Calculated density of states near the Fermi level and work function for films that contain nickel

We calculated the density of states near the Fermi level and work function of 18 films that contain nickel with r2SCAN, using VASP 6.6.1, and collected the results in the table below. All calculations used structures previously relaxed with PBEsol.

| crystal | crystal structure | film | DOS within 0.2 eV of the Fermi level (states/eV per atom) | work function (eV) |
|---|---|---|---|---|
| VNi3(100) | I4/mmm | 3.5 Å | 1.43 | 4.9 |
| CoNi2Pt2(010) | Imm2 | 3.6 Å | 0.97 | 4.9 |
| KNi2Se2(100) | I4/mmm | 7.7 Å | 0.96 | 3.9 |
| FeNi3(100) | Pmmn | 6.0 Å | 0.88 | 5.1 |
| AlNi(11-20) | P3m1 | 4.1 Å | 0.88 | 4.4 |
| CoNiCu(100) | – | 12 Å, Co at the surface | 0.82 | 5.3 |
| FeNi(001) | C2/m | 4.3 Å | 0.81 | 4.1 |
| TiAl6Ni(010) | C2/m | 7.8 Å | 0.60 | 4.3 |
| Al2CoNi(001) | P2_1 | 9.1 Å | 0.58 | 4.5 |
| MnGaNi2(100) | I4/mmm | 3.7 Å | 0.56 | 4.3 |
| NiPtSiGe(100) | Pmn2_1 | 3.6 Å | 0.56 | 5.0 |
| Al3CoNi2(10-10) | P-3m1 | 3.5 Å | 0.55 | 4.2 |
| Al5CoNi(010) | Cm | 7.0 Å | 0.53 | 4.3 |
| LuNi2B2C(100) | I4/mmm | 6.9 Å | 0.47 | 4.3 |
| NiRuGe2(001) | P2_1/m | 6.3 Å | 0.46 | 4.7 |
| NiSi2(110) | fluorite | 5.7 Å | 0.41 | 5.1 |
| Ni2SiGe(010) | Pmc2_1 | 16.9 Å | 0.40 | 4.4 |
| Be3Ni(100) | I4/mmm | 4.7 Å | 0.35 | 4.7 |

The work function ranged from 3.9 eV for KNi2Se2(100) to 5.3 eV for CoNiCu(100). No clear relation between the density of states near the Fermi level and the work function was found in this table. For CoNiCu(100) and FeNi(001), the density of states near the Fermi level was almost equal (0.82 states/eV per atom against 0.81 states/eV per atom), whereas the work function differed clearly (5.3 eV against 4.1 eV).